For 15 crystals of three elements, I give the mean nearest-neighbour distance and density below. These are calculated values, obtained with PET-OMat-S as implemented in UPET 0.3.1. The column for mean atomic mass is derived from each formula, not computed.

```
crystal       structure  mean atomic mass (u)  mean nearest-neighbour distance (Å)  density (g/cm³)
LaCoPb2            Cmcm                153.06                                2.770              9.8
Al3Ni2Au3          P4mm                 98.66                                2.586             11.0
SrPd2As2           Fmmm                 90.06                                2.736              7.3
MgInPd2         Heusler                 87.99                                2.811              8.5
Nb2AsC         P6_3/mmc                 68.19                                2.354              7.8
Al3CuPt            I4mm                 67.91                                2.652              7.8
La4NiO8            Cmmm                 57.10                                2.134              6.8
Mn2InB2            Cmmm                 49.26                                2.090              7.7
LiZr2S4            C2/m                 45.38                                2.580              3.7
BeCu2S2          I4/mmm                 40.04                                2.487              4.6
CuClF      half-Heusler                 39.33                                2.420              4.5
NiSi2P3            Imm2                 34.63                                2.219              3.3
ZrTiO4           P6_3mc                 33.85                                1.847              2.0
Li5BrCl4         I4/mmm                 25.64                                2.535              2.4
ScAl3N4           Pm-3m                 22.74                                2.110              4.0
```

On the whole, the mean atomic mass follows the mean nearest-neighbour distance: a larger mean nearest-neighbour distance mostly comes with a higher mean atomic mass. Li5BrCl4 and Mn2InB2 do not fit the tendency. With 2.535 Å against 2.090 Å, Li5BrCl4 has the larger mean nearest-neighbour distance, while its mean atomic mass of 25.64 u is lower than the 49.26 u of Mn2InB2. A second exception: LiZr2S4 has the larger mean nearest-neighbour distance (2.580 Å against 2.354 Å for Nb2AsC), yet its mean atomic mass is lower (45.38 u against 68.19 u).